### Computed Poisson's ratio, Debye temperature and shear modulus of crystals of two elements

Here we have 11 crystals of two elements. Their Poisson's ratio, Debye temperature and shear modulus were computed with MEAM, using LAMMPS 22 Jul 2025. Unlike the other columns, the mean atomic mass needs no calculation, since the formula fixes it.

| crystal | structure | Poisson's ratio | elastic Debye temperature (K) | shear modulus (GPa) | mean atomic mass (u) |
|---|---|---|---|---|---|
| SiC | zinc blende | 0.2606 | 969.9 | 131.19 | 20 |
| AlN | NiAs type | 0.2476 | 985.8 | 145.85 | 20 |
| Si7C | P-43m | 0.2475 | 657.3 | 65.88 | 26 |
| MgAl7 | P-6m2 | 0.3210 | 426.3 | 27.90 | 27 |
| Al7Co | P2/m | 0.3224 | 453.9 | 38.37 | 31 |
| TiV | R-3m | 0.3935 | 296.5 | 25.04 | 49 |
| YMg | P-6m2 | 0.2714 | 272.8 | 20.87 | 57 |
| Ni3Cu | Cu3Au type | 0.2991 | 450.9 | 81.92 | 60 |
| CoCu | Fd-3m | 0.3450 | 410.9 | 67.76 | 61 |
| Ni2Pd | I4/mmm | 0.3257 | 391.4 | 73.71 | 75 |
| Cu2Pd5 | C2/m | 0.3862 | 275.8 | 43.97 | 94 |

Of all entries, TiV has the highest Poisson's ratio, at 0.3935, and Si7C the lowest, at 0.2475. The Poisson's ratio and the mean atomic mass move in the same direction for most of these crystals, with a higher Poisson's ratio generally meaning a higher mean atomic mass. The tendency does not hold for TiV compared with Ni2Pd. Although the Poisson's ratio of TiV is higher, at 0.3935 against 0.3257, its mean atomic mass of 49 u is lower than the 75 u of Ni2Pd.